**Crystals that contain hydrogen: calculated maximum zone-centre phonon frequency without LO shift, formation energy, density and volume per atom**

The following table gives calculated values for the maximum zone-centre phonon frequency without LO shift, formation energy, density and volume per atom of 18 crystals that contain hydrogen. The calculations were carried out in GPAW with PBEsol.

```
crystal	structure	max. phonon at Γ, no LO shift (cm⁻¹)	formation energy (eV/atom)	density (g/cm³)	volume per atom (Å³)
CaMgFeH6	F-43m	1812	-0.48	2.9	8.169
NaLi3H4	Pmmm	1135	-0.34	1.0	9.502
KCuH3	cubic perovskite	1016	-0.02	3.6	9.856
Ca2OsH6	Fm-3m	1933	-0.66	5.0	10.141
ZnCdH2F2	Cmmm	1461	-0.91	5.2	11.505
CaH2	fluorite	942	-0.57	1.8	12.863
CsNaGeH6	F-43m	1690	0.02	2.8	15.236
SiTeH2	P4/mmm	1310	0.22	4.2	15.435
CsNaMnH6	F-43m	1701	-0.03	2.6	15.680
BaV2H2	P-3m1	1632	0.41	5.0	15.873
BaGa2H2	P-3m1	1396	-0.48	5.5	16.881
Sr2CaGa3Si3H3	R3	1120	-0.43	4.0	17.809
Ba2HF3	R3m	804	-3.02	4.7	19.628
Sr2H2BrCl	P4mm	937	-1.58	4.1	19.859
Sr2CaGa3Sn3H3	R3	1209	-0.48	5.2	20.792
CsRbH2	R-3m	720	-0.19	3.3	28.031
Sr2SbH	P4/mmm	680	-0.82	4.2	29.215
Rb4HCl3	P4/mmm	537	-1.53	2.8	33.359
```

Among these crystals, the maximum zone-centre phonon frequency without LO shift is highest for Ca2OsH6 and lowest for Rb4HCl3, with values of 1933 cm⁻¹ and 537 cm⁻¹ respectively. There is a general tendency for the maximum zone-centre phonon frequency without LO shift to be lower where the volume per atom is larger.

The trend does not hold for CsNaMnH6 and NaLi3H4. Although the volume per atom of CsNaMnH6 is larger (15.680 Å³ compared with 9.502 Å³), its maximum zone-centre phonon frequency without LO shift of 1701 cm⁻¹ is higher than the 1135 cm⁻¹ of NaLi3H4. BaV2H2 and KCuH3 likewise do not follow the pattern. Of the two, BaV2H2 has the larger volume per atom (15.873 Å³, compared with 9.856 Å³ for KCuH3). Its maximum zone-centre phonon frequency without LO shift, however, is higher, with 1632 cm⁻¹ for BaV2H2 and 1016 cm⁻¹ for KCuH3.